**Crystals that contain silicon: transverse speed of sound, shear modulus and bulk modulus from calculation**

Unnamed-code calculations at the r2SCAN level supplied the transverse speed of sound, shear modulus and bulk modulus of the 10 crystals that contain silicon collected here. The mean atomic mass is not a calculated result. It follows directly from the chemical formula.

| crystal | structure | mean atomic mass (u) | transverse speed of sound (km/s) | shear modulus (GPa) | bulk modulus (GPa) |
|---|---|---|---|---|---|
| AgSi2P3 | Cm | 43 | 3.524 | 45.6 | 94 |
| Si7Ge4Sn | Cm | 50 | 3.920 | 58.5 | 82 |
| NbSi3N4 | Pm-3m | 29 | 3.918 | 74.1 | 200 |
| PdPtSi2 | Pmn2_1 | 89 | 2.775 | 76.7 | 177 |
| Co2SiGe | P2_1 | 55 | 3.629 | 106.2 | 208 |
| SiSnC2 | P3m1 | 43 | 4.806 | 124.9 | 173 |
| Si3N4 | P6_3/m | 20 | 6.407 | 131.4 | 255 |
| Fe2Si3Ge | I4mm | 45 | 4.758 | 133.1 | 185 |
| Mo3Si | Pm-3n | 79 | 3.957 | 140.9 | 265 |
| Ti3SiC2 | P6_3/mmc | 33 | 5.770 | 150.2 | 192 |

Where the shear modulus is higher, the transverse speed of sound is usually higher too. One pair that goes against it is PdPtSi2 and Si7Ge4Sn. Although PdPtSi2 has the higher shear modulus, 76.7 GPa compared with 58.5 GPa, its transverse speed of sound of 2.775 km/s is lower than the 3.920 km/s of Si7Ge4Sn.